We calculated the volume per atom, band gap and density for 6 crystals that contain oxygen with PBE in CP2K 2026.2. The results are given in the table. The mean atomic mass needed no calculation of the kind described above, since it followed from the formula alone.

```
crystal    structure  mean atomic mass (u)  volume per atom (Å³)  band gap (eV)  density (g/cm³)
TaVO5           Pmm2                  44.6                 13.18            0.9             5.61
CdSnO2        P4/mmm                  65.8                 15.43            0.0             7.08
InBiO3           R32                  74.4                 15.45            1.7             7.99
Lu4P2O3        P-6m2                  90.0                 17.22            0.0             8.68
TaNbW2S7O         Cm                  73.5                 18.61            0.0             6.56
HfSiO4          Ima2                  45.1                 25.26            4.8             2.96
```

Crystals with a higher mean atomic mass mostly had a higher density as well, though the tendency was not strict. Comparing TaNbW2S7O with CdSnO2 gave a counterexample. The mean atomic mass of TaNbW2S7O, 73.5 u, was higher than that of CdSnO2, 65.8 u, whereas its density, 6.56 g/cm³, was lower than the 7.08 g/cm³ found for CdSnO2. Despite having the heavier atoms, TaNbW2S7O was the less dense crystal. Its volume per atom was 18.61 Å³, while that of CdSnO2 was 15.43 Å³. Density is the mean atomic mass divided by the volume per atom, and here the volume ratio exceeded the mass ratio.